Comparing ionisation energy, net spin moment per atom, energy above the bulk and mean nearest-neighbour distance among single layers that contain bromine

The table summarizes rev-vdW-DF2 results from VASP for the ionisation energy, net spin moment per atom, energy above the bulk and mean nearest-neighbour distance of 11 single layers that contain bromine.

```
crystal    ionisation energy (eV)  net moment per atom (μB)  energy above the bulk (J/m²)  mean nearest-neighbour distance (Å)
Cu2ReBr6                    5.760                      0.33                         0.265                                2.390
CrBr3                       6.385                      0.75                         0.227                                2.502
CrFeBr6                     6.547                      1.00                         0.229                                2.508
CrBrO                       5.414                      1.00                         0.244                                2.140
MnZnBr4                     6.102                      0.83                         0.220                                2.647
CdNi2Br6                    6.312                      0.44                         0.219                                2.567
CrGaS2Br2                   6.051                      0.50                         0.233                                2.452
CrSBr                       5.969                      1.00                         0.239                                2.421
FeBr3                       6.557                      1.25                         0.229                                2.530
CrCoS2Br2                   5.926                      0.50                         0.260                                2.346
NiSnBr6                     6.532                      0.25                         0.214                                2.554
```

There is a general trend for the ionisation energy to be higher where the mean nearest-neighbour distance is larger. Still, there are departures from the trend, such as MnZnBr4 and CrFeBr6. Here MnZnBr4 has the larger mean nearest-neighbour distance, at 2.647 Å against 2.508 Å, while its ionisation energy is lower, at 6.102 eV against 6.547 eV. We see a further exception when comparing CdNi2Br6 with FeBr3. The mean nearest-neighbour distance is larger for CdNi2Br6 than for FeBr3 (2.567 Å and 2.530 Å), whereas the ionisation energy of CdNi2Br6, 6.312 eV, is lower than the 6.557 eV of FeBr3. Among these crystals, FeBr3 has the highest ionisation energy at 6.557 eV, while CrBrO has the lowest at 5.414 eV.